This entry covers 8 point defects in crystals that contain niobium. Their maximum shift of a host atom, outward shift of the neighbours and defect formation energy come from PET-OMat-S calculations run in UPET.

```
crystal	crystal structure	defect	max. shift of a host atom (Å)	mean outward shift of neighbours (Å)	defect formation energy (eV)
TiNbMoSi6	P2	Mo vacancy, cell of 35 atoms	0.15	-0.05	3.90
Nb6InSn	Pm-3	Sn vacancy, cell of 31 atoms	0.08	-0.08	3.86
Nb2SnC	P6_3/mmc	C-on-Sn antisite, cell of 32 atoms	0.12	-0.03	3.07
Nb	I4/mmm	Nb vacancy, +1.5% biaxial strain in the (001) plane, cell of 31 atoms	0.10	-0.03	2.64
Nb2C	CdI2 type	C vacancy, cell of 26 atoms	0.07	0.06	2.50
NbAs2	C2/m	As-on-Nb antisite, cell of 36 atoms	0.16	0.08	1.68
Ta5NbN6	Pm	Nb-on-Ta antisite (site 4 of 5), cell of 24 atoms	0.02	0.02	0.27
TaNbAg2O6	R-3	Ta-on-Nb antisite, cell of 40 atoms	0.03	-0.01	-1.20
```

Looking at the outward shift of the neighbours, the Sn vacancy in Nb6InSn is at the low end of the table with -0.08 Å and the As-on-Nb antisite in NbAs2 at the high end with 0.08 Å. The outward shift of the neighbours mostly falls as the defect formation energy rises. The C vacancy in Nb2C and the Ta-on-Nb antisite in TaNbAg2O6 go against this: the C vacancy in Nb2C has a defect formation energy of 2.50 eV and the Ta-on-Nb antisite in TaNbAg2O6 one of -1.20 eV, but the outward shift of the neighbours is 0.06 Å for the C vacancy in Nb2C and -0.01 Å for the Ta-on-Nb antisite in TaNbAg2O6, so that of the C vacancy in Nb2C is larger.